Listed here are 11 crystals that contain oxygen together with their effective hole mass and band gap, which were computed with mBJ using VASP. The calculations start from structures that had already been relaxed with HSE06. Unlike the other columns, the mean atomic mass is derived from the formula rather than calculated.

```
crystal,structure,mean atomic mass (u),hole mass (mₑ),band gap (eV)
Sr2NbAlO6,P4/mmm,39,1.47,1.42
Ti2SnPbO6,I4mm,52,0.89,1.74
Ca2HfTiO6,P4/mmm,40,1.67,2.77
LuScNb2O8,I-4m2,44,1.84,4.49
HfGeN2O,Cc,59,3.46,5.03
LuScTa2O8,I-4m2,59,2.01,5.03
Li8GeSnO8,Amm2,21,1.98,5.28
Zr2SiGeO8,I-4m2,34,3.42,5.73
ZrHfSiGeO8,I-4m2,42,3.34,5.95
GeO2,P4_12_12,35,3.62,6.34
Hf2SiGeO8,I-4m2,49,3.36,7.16
```

- Among the entries, GeO2 has the largest effective hole mass at 3.62 mₑ, while Ti2SnPbO6 has the smallest, at 0.89 mₑ.
- In general, a larger effective hole mass goes along with a larger band gap in this set.
- The tendency does not hold for every pair. HfGeN2O has the larger effective hole mass (3.46 mₑ against 3.34 mₑ for ZrHfSiGeO8), yet its band gap of 5.03 eV is smaller than that of ZrHfSiGeO8, at 5.95 eV.
- For the 6 crystals that contain germanium, the mean effective hole mass comes to 3.20 mₑ, and for the others to 1.58 mₑ.